Results for crystals that contain silver: Debye temperature and volume per atom

Below are Debye temperature and volume per atom of 9 crystals that contain silver, all computed with rev-vdW-DF2 using CP2K 2026.2.

| crystal | structure | elastic Debye temperature (K) | volume per atom (Å³) |
|---|---|---|---|
| Li2AlAg | F-43m | 350.87 | 15.6 |
| AgPt3 | Cu3Au type | 261.40 | 15.8 |
| AgPt | P4/mmm | 225.50 | 16.4 |
| Ag3Pt | Cu3Au type | 225.75 | 17.0 |
| Ag3Au | Cu3Au type | 208.59 | 17.4 |
| Ag3Au | P4/mmm | 205.35 | 17.5 |
| ScAg | CsCl type | 268.12 | 19.9 |
| AgCl | zinc blende | 38.00 | 27.0 |
| Ag2PbPI | P3m1 | 162.78 | 27.4 |

- Ag2PbPI shows the largest volume per atom here (27.4 Å³), while Li2AlAg shows the smallest (15.6 Å³).
- Where the Debye temperature is higher, the volume per atom is usually smaller.
- Compared with AgPt, ScAg has a higher Debye temperature (268.12 K, 225.50 K) and still a larger volume per atom (19.9 Å³, 16.4 Å³).
- Mean volume per atom: 16.4 Å³ for the 3 crystals that contain platinum, 20.8 Å³ for the others.